### Calculated lattice parameter c, volume per atom and band gap for crystals of space group Pmmm that contain silicon

Here are the lattice parameter c, volume per atom and band gap for 7 crystals of space group Pmmm that contain silicon. All values were calculated with RPBE, using SIESTA 5.4.2.

<table>
<tr><th>crystal</th><th>c (Å)</th><th>volume per atom (Å³)</th><th>band gap (eV)</th></tr>
<tr><td>HfSi2SnO8</td><td>6.647</td><td>10.86</td><td>1.3</td></tr>
<tr><td>ZrNbSi2</td><td>4.793</td><td>17.29</td><td>0.0</td></tr>
<tr><td>TiSi2SnO8</td><td>6.509</td><td>10.21</td><td>1.2</td></tr>
<tr><td>ZrHfSi2</td><td>4.932</td><td>18.43</td><td>0.0</td></tr>
<tr><td>ZrTiSi2</td><td>4.532</td><td>16.77</td><td>0.0</td></tr>
<tr><td>ZrTaSi2</td><td>4.805</td><td>17.24</td><td>0.0</td></tr>
<tr><td>Si2GeSnO8</td><td>6.459</td><td>10.02</td><td>1.2</td></tr>
</table>

Crystals with a larger band gap mostly have a larger lattice parameter c as well.